A table of crystals with the Heusler structure with their lattice parameter a, Debye temperature and elastic constant C12

Here we collect 7 crystals with the Heusler structure together with their lattice parameter a, Debye temperature and elastic constant C12. Every value was calculated with PBE, using VASP 6.6.1.

| crystal | a (Å) | elastic Debye temperature (K) | C12 (GPa) |
|---|---|---|---|
| AlFeCo2 | 5.697 | 548.91 | 148.99 |
| TaAlFe2 | 5.906 | 518.84 | 128.61 |
| InFeCo2 | 5.975 | 375.61 | 134.89 |
| Ti2PtMo | 6.284 | 390.89 | 118.20 |
| Ta2OsMo | 6.408 | 372.95 | 151.15 |
| ScInCu2 | 6.429 | 325.64 | 80.97 |
| Li2LaIn | 7.128 | 271.35 | 20.92 |

Crystals with a higher Debye temperature mostly have a smaller lattice parameter a. Ti2PtMo and InFeCo2 go against the tendency. Although the Debye temperature of Ti2PtMo is higher (390.89 K versus 375.61 K), its lattice parameter a is larger than that of InFeCo2 (6.284 Å versus 5.975 Å). If we take the 3 crystals that contain iron, their lattice parameter a averages 5.859 Å. For the rest of the table the average is 6.562 Å.